# Point defects in crystals that contain hafnium: change in volume per atom and distance to the site's neighbours

So what's in the table: 9 point defects in crystals that contain hafnium, with change in volume per atom and distance to the site's neighbours for each, worked out using PBEsol in SIESTA.

| crystal | crystal structure | defect | change in volume (%) | mean distance to neighbours (Å) |
|---|---|---|---|---|
| Hf3Si2 | P4/mbm | 16.7% Zr | 0.6 | 2.763 |
| HfNb2 | P-3m1 | 25% Mn | -5.1 | 2.982 |
| HfSi3O8 | P2/m | 12.5% N | 1.2 | 1.991 |
| ZrHfO4 | P-4m2 | 12.5% Y | 1.1 | 2.254 |
| Sr2HfRuO6 | I4/m | 16.7% N | 0.7 | 1.986 |
| HfNbWC3 | P3m1 | 16.7% N | -0.3 | 2.272 |
| HfSi2 | Cmcm | 12.5% Ga | 1.0 | 2.706 |
| BaSrHf2O6 | Cmmm | 16.7% N | 2.1 | 2.140 |
| Hf2Al4C5 | R-3m | 6.67% N | -0.5 | 2.329 |

Distance to the site's neighbours and change in volume per atom mostly pull in opposite directions in this table. Hf3Si2 with 16.7% Zr and Hf2Al4C5 with 6.67% N don't follow the trend. The distance to the site's neighbours of Hf3Si2 with 16.7% Zr is 2.763 Å, that of Hf2Al4C5 with 6.67% N 2.329 Å, yet Hf3Si2 with 16.7% Zr has the larger change in volume per atom: 0.6 % against -0.5 %. ZrHfO4 with 12.5% Y and Sr2HfRuO6 with 16.7% N don't follow it either: ZrHfO4 with 12.5% Y has the larger distance to the site's neighbours, 2.254 Å to 1.986 Å for Sr2HfRuO6 with 16.7% N, but a change in volume per atom of 1.1 %, which is larger than the 0.7 % of Sr2HfRuO6 with 16.7% N. The range of change in volume per atom runs from -5.1 % for HfNb2 with 25% Mn up to 2.1 % for BaSrHf2O6 with 16.7% N. Take the 4 crystals that contain oxygen: mean change in volume per atom 1.3 %. The others: mean change in volume per atom -0.9 %.